The following table contains calculated values of the elastic constants C12 for 9 crystals that contain molybdenum. The calculations were performed in UPET with PET-MAD-S 1.6. It should be kept in mind that the mean atomic mass follows from the composition and was not calculated.

```
crystal              mean atomic mass (u)  C12 (GPa)
Sr2CaMoO6 (Fm-3m)                   40.73         57
TiMoN2 (R3m)                        42.96        145
Ti2Al12WMo (I4/mmm)                 43.71         25
TiMo3CN3 (P3m1)                     48.72        158
BaHfMoO6 (F-43m)                    56.42         80
Hf3MoC4 (R-3m)                      84.93        140
Hf2WMoN4 (P-6m2)                    86.60        199
TaWMoC2 (R3m)                       96.95        176
AgIrRuMo (P3m1)                    124.28        204
```

At 204 GPa, the elastic constant C12 of AgIrRuMo is the highest in this set. That of Ti2Al12WMo, at 25 GPa, is the lowest. In general, crystals with a higher mean atomic mass also have a higher elastic constant C12, although the relation is not strict.

The tendency is not followed by BaHfMoO6 and TiMoN2. Here BaHfMoO6 has the higher mean atomic mass, 56.42 u compared with 42.96 u, while its elastic constant C12 of 80 GPa is lower than the value of 145 GPa for TiMoN2. Another case of this kind is found in Hf3MoC4 and TiMo3CN3. The mean atomic mass of Hf3MoC4, 84.93 u, is higher than that of TiMo3CN3, 48.72 u. Nevertheless, the elastic constant C12 of Hf3MoC4 (140 GPa) is lower than that of TiMo3CN3 (158 GPa). TiMoN2 and Ti2Al12WMo have almost equal mean atomic masses, 42.96 u and 43.71 u. Their elastic constants C12, however, are clearly different: 145 GPa and 25 GPa.